For 6 crystals of space group R-3m that contain oxygen, we calculated the birefringence, density, static permittivity and refractive index with PBEsol, using VASP 6.6.1, and collect the results in the following table.

```json
[
  {"crystal": "K2ZnC2O6", "birefringence, extraordinary less ordinary index": -0.22, "density (g/cm³)": 3.3, "static relative permittivity": 8.67, "long-wavelength refractive index": 1.690},
  {"crystal": "K2CdSe2O6", "birefringence, extraordinary less ordinary index": -0.21, "density (g/cm³)": 4.2, "static relative permittivity": 9.90, "long-wavelength refractive index": 1.803},
  {"crystal": "BaMgC2O6", "birefringence, extraordinary less ordinary index": -0.20, "density (g/cm³)": 3.9, "static relative permittivity": 9.46, "long-wavelength refractive index": 1.692},
  {"crystal": "KYO2", "birefringence, extraordinary less ordinary index": -0.15, "density (g/cm³)": 4.2, "static relative permittivity": 14.13, "long-wavelength refractive index": 1.904},
  {"crystal": "SrCaO2", "birefringence, extraordinary less ordinary index": 0.00, "density (g/cm³)": 4.4, "static relative permittivity": 17.60, "long-wavelength refractive index": 1.973},
  {"crystal": "Ca2MgP2O8", "birefringence, extraordinary less ordinary index": 0.04, "density (g/cm³)": 3.5, "static relative permittivity": 31.19, "long-wavelength refractive index": 1.798}
]
```

In most cases, a higher refractive index goes together with a higher density. The trend does not hold for Ca2MgP2O8 and BaMgC2O6. Although Ca2MgP2O8 has the higher refractive index of the two (1.798 against 1.692), its density is lower than that of BaMgC2O6 (3.5 g/cm³ against 3.9 g/cm³).